### Bulk modulus, elastic constant C44, shear modulus and elastic constant C11 across crystals that contain sulfur

The table below lists the calculated bulk modulus, elastic constant C44, shear modulus and elastic constant C11 of 6 crystals that contain sulfur. All values were obtained with MS2 in GPAW.

| crystal | structure | bulk modulus (GPa) | C44 (GPa) | shear modulus (GPa) | C11 (GPa) |
|---|---|---|---|---|---|
| GeS | rock salt | 70.4 | 34.66 | 51.6 | 191.79 |
| CeS | rock salt | 94.8 | 26.14 | 51.1 | 256.25 |
| LaS | rock salt | 86.6 | 23.02 | 42.0 | 210.85 |
| PbS | rock salt | 59.4 | 19.36 | 32.0 | 144.67 |
| LiAgS | half-Heusler | 57.9 | 16.42 | 17.3 | 82.91 |
| CsLi3S2 | P-3m1 | 8.3 | 5.39 | 4.0 | 14.79 |

The elastic constant C44 ranges from 5.39 GPa for CsLi3S2 to 34.66 GPa for GeS. Every crystal holds the same place in the table whether it is ordered by shear modulus or by elastic constant C44.